**Elastic constant C11, Young's modulus and density for a set of crystals that contain antimony**

We calculated the elastic constant C11, Young's modulus and density of 16 crystals that contain antimony with PBEsol, using VASP. The results are given in the table.

| crystal | structure | C11 (GPa) | Young's modulus (GPa) | density (g/cm³) |
|---|---|---|---|---|
| Rb2KAu3Sb2 | R-3m | 32.0 | 19.60 | 6.858 |
| NaSbTe2 | R-3m | 63.2 | 44.36 | 5.377 |
| BaLiSb | P-6m2 | 68.6 | 53.38 | 4.777 |
| AlGaBiSb | P3m1 | 83.3 | 63.04 | 5.856 |
| Al3InSb4 | P-4m2 | 91.8 | 67.79 | 4.636 |
| LiZnSb | half-Heusler | 76.9 | 72.37 | 5.146 |
| Ga3In2SbAs4 | I-4m2 | 102.9 | 76.54 | 5.500 |
| Al2Ga3SbAs4 | R3m | 107.5 | 81.40 | 4.748 |
| Al2GaSb2P | P3m1 | 109.6 | 84.28 | 4.250 |
| Ga4InSbAs4 | R3m | 109.7 | 85.50 | 5.416 |
| AlGa3SbP3 | P3m1 | 117.5 | 92.59 | 4.217 |
| InBSbN | R3m | 176.1 | 120.71 | 6.331 |
| In2Ni3Sb | P6/mmm | 191.0 | 127.34 | 8.709 |
| NaSbN2 | R-3m | 311.5 | 184.25 | 5.703 |
| B4Sb2AsP | P3m1 | 276.0 | 246.80 | 5.357 |
| Ba2AlSbO6 | Fm-3m | 255.6 | 255.80 | 6.873 |

Ba2AlSbO6 has the highest Young's modulus, at 255.80 GPa, and Rb2KAu3Sb2 the lowest, at 19.60 GPa. Crystals with a higher elastic constant C11 mostly have a higher Young's modulus as well. The tendency does not hold for NaSbN2 and Ba2AlSbO6. Although the elastic constant C11 of NaSbN2 is higher (311.5 GPa against 255.6 GPa), its Young's modulus is lower (184.25 GPa against 255.80 GPa).